### Crystals that contain titanium: calculated band gap, mean nearest-neighbour distance and density

The values in the table below are the band gap, mean nearest-neighbour distance and density of 13 crystals that contain titanium, calculated with LDA+U using VASP 6.6.1.

| crystal | band gap (eV) | mean nearest-neighbour distance (Å) | density (g/cm³) |
|---|---|---|---|
| HfTiPb2O6 (P4/mmm) | 2.3 | 2.1355 | 9.63 |
| PbTiO3 (cubic perovskite) | 1.9 | 2.1163 | 8.43 |
| BaTi2PbO6 (P4/mmm) | 2.3 | 2.1293 | 7.24 |
| Sr2HfTiO6 (P4/mmm) | 2.7 | 2.1301 | 6.56 |
| SrTiO3 (cubic perovskite) | 2.2 | 2.1019 | 5.21 |
| LaTi2O6 (I-42m) | 0.0 | 1.9937 | 4.85 |
| Zr3TiO8 (C222) | 3.2 | 2.0047 | 4.67 |
| ZrTiO4 (I-4m2) | 2.6 | 1.9801 | 4.43 |
| TiWO5 (I4mm) | 0.8 | 1.8447 | 4.26 |
| TiO2 (P4_2/mnm) | 2.3 | 1.9612 | 4.21 |
| ZrTi3O8 (C222) | 2.5 | 1.9488 | 4.16 |
| Sc2Ti2O7 (C2/m) | 3.8 | 1.8811 | 3.48 |
| TiO2 (P3_121) | 3.8 | 1.8232 | 2.19 |

The density and the mean nearest-neighbour distance broadly go together here, so that a higher density usually comes with a larger mean nearest-neighbour distance. An example that does not follow the pattern is PbTiO3, whose density of 8.43 g/cm³ exceeds the 6.56 g/cm³ of Sr2HfTiO6, while the mean nearest-neighbour distance of PbTiO3 (2.1163 Å) is smaller than that of Sr2HfTiO6 (2.1301 Å). If you separate out the 3 crystals that contain lead, their mean density is 8.43 g/cm³, against 4.40 g/cm³ for the remaining ones. Whether all of these crystals can be made is not something these calculations can tell, and some of them exist only on paper so far.